# Calculated formation energy, minimum optical phonon frequency and mean nearest-neighbour distance for crystals that contain indium

We calculated the formation energy, minimum optical phonon frequency and mean nearest-neighbour distance for 20 crystals that contain indium, using r2SCAN in VASP 6.6.1, and collected the results in the table that follows.

```
crystal         structure  formation energy (eV/atom)  min. optical phonon at Γ (cm⁻¹)  mean nearest-neighbour distance (Å)
Sc2AlInN4            C2/m                     −1.3569                           154.08                                 2.16
In2Ni        antifluorite                     −0.1911                           139.21                                 2.67
YSc2InN4             Pmmm                     −1.5369                           131.53                                 2.31
In2Si        antifluorite                      0.2488                           104.08                                 2.91
InAg3          Cu3Au type                     −0.0328                            89.57                                 2.96
InN              wurtzite                     −0.1281                            86.11                                 2.16
InH2F              P4/mmm                     −0.7307                            83.45                                 1.94
GaInP2              P-4m2                     −0.4162                            82.20                                 2.42
Ga3InN4              P3m1                     −0.4782                            80.32                                 1.97
AlInPt6            P4/mmm                     −0.5784                            70.33                                 2.75
InNiSn             I4/mmm                     −0.1196                            67.78                                 2.70
AlGaIn2P4           P-4m2                     −0.4810                            65.58                                 2.42
GaInSbP              Pmm2                     −0.2535                            62.27                                 2.53
InBSbAs               R3m                      0.1190                            57.02                                 2.28
InCdAsS               R3m                     −0.5775                            42.47                                 2.57
CaIn2         cubic Laves                     −0.4672                            39.72                                 3.23
In3AgSb2Te2         P-4m2                     −0.3028                            28.46                                 2.81
InFeAsN              P3m1                      0.2039                            27.38                                 2.09
GaInAu2S4             I-4                     −0.4232                           −45.97                                 2.37
Sc2GaInSe6          P-3m1                     −1.0594                           −47.67                                 2.66
```

Of all the crystals here, the minimum optical phonon frequency is highest for Sc2AlInN4 (154.08 cm⁻¹) and lowest for Sc2GaInSe6 (−47.67 cm⁻¹). If you try to line up the minimum optical phonon frequencies against the mean nearest-neighbour distances, no clear pattern comes out for these crystals. If you split the table, the 6 crystals that contain gallium come to a mean minimum optical phonon frequency of 32.79 cm⁻¹, and the rest to 80.09 cm⁻¹. The phonon frequencies here follow a convention worth spelling out: a negative value marks an imaginary frequency, and an imaginary frequency says the structure can't stay stable in this form.